## Films that contain germanium: band gap, ionisation energy and electron affinity

Listed are 7 films that contain germanium with their band gap, ionisation energy and electron affinity, as calculated with r2SCAN in the unnamed plane-wave code. The crystal structures were relaxed beforehand with PBEsol.

```
crystal             crystal structure              film  band gap (eV)  ionisation energy (eV)  electron affinity (eV)
SiGeSn(11-20)                    P3m1   6.2 Å, H-capped          1.604                    4.83                   3.226
SiGe(001)                        C2/c  11.1 Å, H-capped          1.351                    4.96                   3.608
CaCdGeP2(11-20)                P6_3mc             4.0 Å          0.668                    4.53                   3.860
SiGe2C(11-20)                    P3m1             3.5 Å          0.550                    4.97                   4.415
SiGe2Pb(11-20)                   P3m1             4.2 Å          0.489                    5.01                   4.520
GeBi2Te2Se2(10-11)               R-3m             3.6 Å          0.293                    4.49                   4.195
HfPtGe2(100)                   Pmn2_1             3.8 Å          0.172                    4.29                   4.119
```

The electron affinity is largest for SiGe2Pb(11-20), at 4.520 eV, and smallest for SiGeSn(11-20), at 3.226 eV. In most cases, the electron affinity decreases as the band gap increases. Against this tendency, SiGe2C(11-20) has a larger band gap than HfPtGe2(100) (0.550 eV against 0.172 eV) and still a larger electron affinity (4.415 eV against 4.119 eV).